### Crystals of space group R3m: band gap, density and volume per atom

We compute the band gap, density and volume per atom of 11 crystals of space group R3m with PBEsol, using GPAW, and collect the results in the table.

```
crystal    band gap (eV)  density (g/cm³)  volume per atom (Å³)
ZrTiGe2O6           2.39              4.8                 13.06
CaTiO3              2.33              3.9                 11.53
RbIO3               2.01              4.8                 17.90
KIO3                1.68              4.2                 17.08
NaIO3               1.36              3.9                 16.87
AlInCdO4            1.04              6.2                 12.24
AlCuS2              0.00              3.5                 18.33
CdGeAs2             0.00              5.4                 25.61
Cd2AsI              0.00              5.4                 32.56
Hg2TeS              0.00              7.8                 29.91
Au2BiCl             0.00             10.1                 26.22
```

Along the series NaIO3 1.36 eV, KIO3 1.68 eV, RbIO3 2.01 eV, the band gap rises at each step down the group. A larger volume per atom tends to go with a smaller band gap in this set. RbIO3 and AlInCdO4 run against this tendency: RbIO3 has the larger volume per atom of the two (17.90 Å³ against 12.24 Å³), yet its band gap, 2.01 eV, is larger than that of AlInCdO4, 1.04 eV. The 6 crystals that contain oxygen have a mean band gap of 1.80 eV, the others one of 0.00 eV.

Band gaps calculated with PBEsol are usually smaller than measured ones.